Computed lattice parameter a and lattice parameter b for crystals of space group C222 that contain oxygen

For this numerical experiment the lattice parameter a and lattice parameter b of 8 crystals of space group C222 that contain oxygen were calculated with LDA, using GPAW, and the results are collected in the following table. The mean atomic mass in the table is not a result of the calculations but follows directly from the chemical formula.

| crystal | mean atomic mass (u) | a (Å) | b (Å) |
|---|---|---|---|
| Zr3HfO8 | 48.3 | 5.5881 | 10.511 |
| ZrHfTi2O8 | 41.1 | 5.4445 | 10.002 |
| HfSi2O6 | 36.7 | 5.1709 | 9.783 |
| Si2SnO6 | 30.1 | 5.1952 | 9.446 |
| Ti2GeO6 | 29.4 | 5.6120 | 9.639 |
| Si2GeO6 | 25.0 | 5.1297 | 9.002 |
| TiSi2O6 | 22.2 | 5.1342 | 9.371 |
| Si2CO6 | 18.2 | 4.8678 | 8.093 |

Within the table, Ti2GeO6 has the largest lattice parameter a, at 5.6120 Å, while Si2CO6 has the smallest, at 4.8678 Å. As a rule, though not without exceptions, the crystals with a larger lattice parameter b are also those with a larger lattice parameter a. One pair that departs from this trend is ZrHfTi2O8 and Ti2GeO6. Although the lattice parameter b of ZrHfTi2O8 is larger (10.002 Å compared with 9.639 Å), its lattice parameter a of 5.4445 Å is smaller than the 5.6120 Å found for Ti2GeO6.